## A table of band gap and effective hole mass for crystals that contain antimony

We start with 6 crystals that contain antimony. Their band gap and effective hole mass were calculated with LDA in SIESTA, and the table shows the results. The structures themselves come from an earlier relaxation with PBE+D3(BJ), not from the method used for the properties. Do not mistake the mean atomic mass for a computed property, because it comes straight from the formula of each crystal.

| crystal | band gap (eV) | mean atomic mass (u) | hole mass (mₑ) |
|---|---|---|---|
| ScBi2SbTe6 (R3m) | 0.5 | 135 | 0.118 |
| Sb4Se3SI4 (Pm) | 1.2 | 105 | 0.897 |
| Sb2SeSI2 (Pmc2_1) | 1.2 | 101 | 0.685 |
| Sc2BiSbTe2Se4 (Cm) | 0.5 | 99 | 0.212 |
| SbSI (Pnma) | 1.4 | 94 | 0.571 |
| TaSbF8 (P2/m) | 2.3 | 45 | 1.328 |

A larger effective hole mass and a larger band gap tend to go together in these crystals, even if not every crystal fits the pattern. Not every pair follows this pattern. Compare Sb4Se3SI4 and SbSI: Sb4Se3SI4 has the larger effective hole mass, 0.897 mₑ to 0.571 mₑ, and still its band gap, 1.2 eV, is smaller than the 1.4 eV of SbSI.